Data set on crystals that contain tellurium: minimum direct gaps

In the table, 12 crystals that contain tellurium are listed together with their minimum direct gaps, obtained from HSEsol calculations performed in VASP. The geometries were taken from an earlier relaxation with PBEsol. Mean atomic masses were derived from the formulas and are not outputs of the calculations.

\begin{tabular}{lrrr}
\hline
crystal & structure & minimum direct gap (eV) & mean atomic mass (u) \\
\hline
MgZn2Hg3Te6 & P3m1 & 0.555 & 127 \\
ZnHgTeSe & P3m1 & 0.547 & 118 \\
Zn2HgTe2Se & P3m1 & 0.530 & 111 \\
KLaTe2 & R-3m & 2.768 & 108 \\
Cu2HgSiTe4 & I-42m & 0.766 & 108 \\
GaInCu2Te4 & I-4 & 1.045 & 103 \\
RhAsTe & P2\_13 & 1.327 & 102 \\
Ge4SnTe4Se & R3m & 0.670 & 100 \\
Zn6Te5Se & Cm & 1.978 & 92 \\
Mg3TeSe2 & P-3m1 & 2.073 & 60 \\
Mg2TeS & P3m1 & 2.352 & 52 \\
Li2Te & antifluorite & 3.938 & 47 \\
\hline
\end{tabular}

Of the crystals listed, Li2Te has the largest minimum direct gap, 3.938 eV, and Zn2HgTe2Se has the smallest minimum direct gap, 0.530 eV. When the crystals are compared in pairs, the one with the larger minimum direct gap usually has the lower mean atomic mass. A counterexample is KLaTe2, whose minimum direct gap (2.768 eV) is larger than that of Ge4SnTe4Se (0.670 eV) but whose mean atomic mass (108 u) is higher than the value for Ge4SnTe4Se (100 u). For the subset of 4 crystals that contain mercury, the average minimum direct gap amounts to 0.600 eV, whereas the other crystals average 2.019 eV. No statement on the synthesis of these crystals is implied by the calculations, and a number of them are hypothetical.